### Data for films with (0001) faces: calculated surface energy and mean nearest-neighbour distance

We calculated the surface energy and mean nearest-neighbour distance of 12 films with (0001) faces with MEAM. The calculations were run in LAMMPS, and the results are collected in the table below.

```
crystal         crystal structure    film  surface energy (J/m²)  mean nearest-neighbour distance (Å)
LiMg2(0001)              P6_3/mmc   7.6 Å                   0.72                                 3.04
Li(0001)                     R-3m  14.9 Å                   0.37                                 3.05
Ti(0001)                      hcp  16.2 Å                   2.14                                 2.90
Fe4CoNi2(0001)               R-3m  11.5 Å                   2.38                                 2.41
Pd(0001)                      hcp  18.5 Å                   1.38                                 2.74
Co(0001)                 P6_3/mmc   4.0 Å                   2.07                                 2.41
TiNi3(0001)              P6_3/mmc  18.5 Å                   2.10                                 2.51
Rh(0001)                      hcp  17.5 Å                   2.53                                 2.68
Ni(0001)                      hcp   8.2 Å                   1.60                                 2.49
Cu(0001)                      hcp  16.5 Å                   1.15                                 2.53
Pb(0001)                      hcp  17.5 Å                   0.35                                 3.44
Ag(0001)                     R-3m   7.0 Å                   0.82                                 2.84
```

The highest surface energy in the table belongs to Rh(0001) (2.53 J/m²). The lowest surface energy belongs to Pb(0001) (0.35 J/m²). The surface energy and the mean nearest-neighbour distance tend to run in opposite directions here. Where the surface energy is higher, the mean nearest-neighbour distance is mostly smaller. One exception is Ti(0001). Its surface energy is higher than that of Cu(0001) (2.14 J/m² against 1.15 J/m²), yet its mean nearest-neighbour distance is larger (2.90 Å against 2.53 Å). For the 3 crystals that contain nickel, the mean surface energy comes to 2.03 J/m². The remaining crystals give a mean of 1.28 J/m².